Calculated band gap, electron affinity and ionisation energy across films with (110) faces

Below are calculated band gap, electron affinity and ionisation energy for 6 films with (110) faces. The calculations used PBEsol+D3 and ran in SIESTA. Before these calculations, the structures had been relaxed with PBE.

```
crystal,crystal structure,film,band gap (eV),electron affinity (eV),ionisation energy (eV)
AlAs(110),zinc blende,4.1 Å,2.0,3.63,5.598
SiC(110),zinc blende,"9.3 Å, H-capped",1.9,3.13,5.054
Ga2InP3(110),Cmc2_1,7.8 Å,1.7,3.66,5.396
AlN(110),zinc blende,4.7 Å,1.6,3.66,5.225
InP(110),zinc blende,12.6 Å,1.1,4.07,5.141
AlSb(110),zinc blende,13.2 Å,0.7,4.04,4.713
```

The band gap ranges from 0.7 eV for AlSb(110) up to 2.0 eV for AlAs(110). There is a clear trend. A larger electron affinity tends to come with a smaller band gap. A few crystals may break it. The tendency does not hold for AlAs(110) and SiC(110). With 3.63 eV against 3.13 eV, AlAs(110) has the larger electron affinity, but with 2.0 eV against 1.9 eV, its band gap is larger.